### Calculated ionisation energy, band gap and electron affinity, films that contain bismuth

I computed ionisation energy, band gap and electron affinity for 12 films that contain bismuth with PBEsol, using GPAW 26.7.0. The results are in the table. I relaxed all crystal structures with PBE before these calculations.

```
crystal,crystal structure,film,ionisation energy (eV),band gap (eV),electron affinity (eV)
AlGaBiSb(11-20),R3m,4.5 Å,4.8,0.991,3.82
Bi2Sb2Te3Se3(010),Cm,6.3 Å,4.7,0.274,4.43
NaBiF4(11-20),R-3m,6.2 Å,6.5,3.730,2.75
BiSb(11-20),–,"9 Å, Sb at the surface",4.3,0.191,4.08
TlBiSe2(11-20),R-3m,4.3 Å,5.0,1.594,3.38
Bi2SO2(101),I4/mmm,11.1 Å,4.9,1.627,3.24
AlBiO3(11-20),R3c,8.1 Å,5.2,2.773,2.47
Ga4BiSbP2(11-20),–,"8 Å, Bi at the surface",4.6,1.003,3.59
GaInBiAs(11-20),R3m,4.5 Å,4.6,1.088,3.56
Bi2SbAs(11-20),–,"9 Å, As at the surface",4.4,0.226,4.18
Bi2SeO2(101),I4/mmm,7.5 Å,4.6,1.584,3.02
Ge2BiSbTe5(010),Cm,6.2 Å,4.5,0.822,3.70
```

The band gap ranges from 0.191 eV for BiSb(11-20) to 3.730 eV for NaBiF4(11-20). Crystals with a larger electron affinity mostly have a smaller band gap. Bi2Sb2Te3Se3(010) and BiSb(11-20) go against this. Bi2Sb2Te3Se3(010) has the larger electron affinity (4.43 eV against 4.08 eV), yet its band gap is larger: 0.274 eV against 0.191 eV. The 6 crystals that contain antimony have a mean band gap of 0.585 eV. The others average 2.066 eV.